## Computed maximum atomic spin moment, mean nearest-neighbour distance and formation energy of crystals of space group R-3m

The following table covers 8 crystals of space group R-3m. It shows their calculated maximum atomic spin moment, mean nearest-neighbour distance and formation energy, obtained with PBEsol in Quantum ESPRESSO 7.5.

| crystal | max. spin moment of an atom (μB) | mean nearest-neighbour distance (Å) | formation energy (eV/atom) |
|---|---|---|---|
| FeNi2Au | 2.748 | 2.4874 | 0.119 |
| Fe2CoPd | 2.724 | 2.4945 | 0.091 |
| Mn2PBr | 2.562 | 2.4223 | -0.245 |
| Co3Sn2S2 | 0.319 | 2.2809 | -0.437 |
| FeNi3Ag2O8 | 1.233 | 1.9382 | -0.763 |
| Li4Fe3CoS8 | 0.953 | 2.3379 | -0.768 |
| Li3PdRu3O8 | 0.702 | 2.0598 | -1.121 |
| Li3Fe3PdO8 | 3.756 | 2.0414 | -1.339 |

For most crystals here, the formation energy and the mean nearest-neighbour distance change in the same direction. A higher formation energy usually comes with a larger mean nearest-neighbour distance. FeNi3Ag2O8 and Li3PdRu3O8 go against this tendency. FeNi3Ag2O8 has the higher formation energy of the two (-0.763 eV/atom and -1.121 eV/atom), but its mean nearest-neighbour distance of 1.9382 Å is smaller than that of Li3PdRu3O8, which is 2.0598 Å. FeNi3Ag2O8 and Li4Fe3CoS8 have nearly the same formation energy, -0.763 eV/atom and -0.768 eV/atom. Their values of mean nearest-neighbour distance, however, differ clearly: 1.9382 Å against 2.3379 Å. Of all the crystals here, Fe2CoPd has the largest mean nearest-neighbour distance, with 2.4945 Å. The smallest mean nearest-neighbour distance is found for FeNi3Ag2O8, with 1.9382 Å.